The following table covers 19 crystals that contain tin. The elastic constant C11, longitudinal speed of sound and Debye temperature given there were calculated in tblite with GFN1-xTB.

```
crystal      structure  C11 (GPa)  longitudinal speed of sound (km/s)  elastic Debye temperature (K)
GeSn              P3m1       69.2                                 3.7                         162.44
Ge5Sn7            P3m1       66.5                                 3.7                         166.70
GeSn             P-3m1       65.0                                 3.6                         167.56
Ge3Sn5           P-43m       82.7                                 4.0                         205.16
Si3Sn7             R3m       89.7                                 4.2                         214.87
GeSn       zinc blende       86.2                                 4.1                         219.13
Ge7Sn5              R3       93.9                                 4.2                         226.39
SiSn            P6_3mc       88.5                                 4.5                         237.12
SiSn       zinc blende       85.5                                 4.6                         257.25
Ge7Sn            P-43m      100.9                                 4.6                         273.88
Si4Ge7Sn3          R3m      105.8                                 4.8                         282.24
Si5Ge4Sn3         P3m1      103.7                                 4.9                         291.10
Si5GeSn2          P3m1       99.8                                 5.2                         309.90
Si5Ge3Sn2          R3m      116.3                                 5.3                         317.64
Si4Ge5Sn           R3m      119.0                                 5.3                         327.28
Si3Sn            P-4m2      128.4                                 6.0                         353.83
Si7Sn            P-4m2      140.1                                 6.8                         430.64
Si7Sn            P-43m      124.7                                 7.0                         434.86
Si5SnC6           P3m1      397.1                                 9.6                         816.84
```

The elastic constant C11 is highest for Si5SnC6 and lowest for GeSn (P-3m1), at 397.1 GPa and 65.0 GPa. The elastic constant C11 and the longitudinal speed of sound tend to rise together: crystals with a higher elastic constant C11 mostly show a higher longitudinal speed of sound. An exception can be seen in Si3Sn7, whose elastic constant C11 (89.7 GPa) is higher than that of SiSn (zinc blende) (85.5 GPa), while its longitudinal speed of sound (4.2 km/s) is lower than that of SiSn (zinc blende) (4.6 km/s). The tendency does not hold for Si4Ge7Sn3 and Si5GeSn2 either. Of these two, Si4Ge7Sn3 has the higher elastic constant C11 (105.8 GPa versus 99.8 GPa), and yet its longitudinal speed of sound of 4.8 km/s is lower than that of Si5GeSn2, which is 5.2 km/s.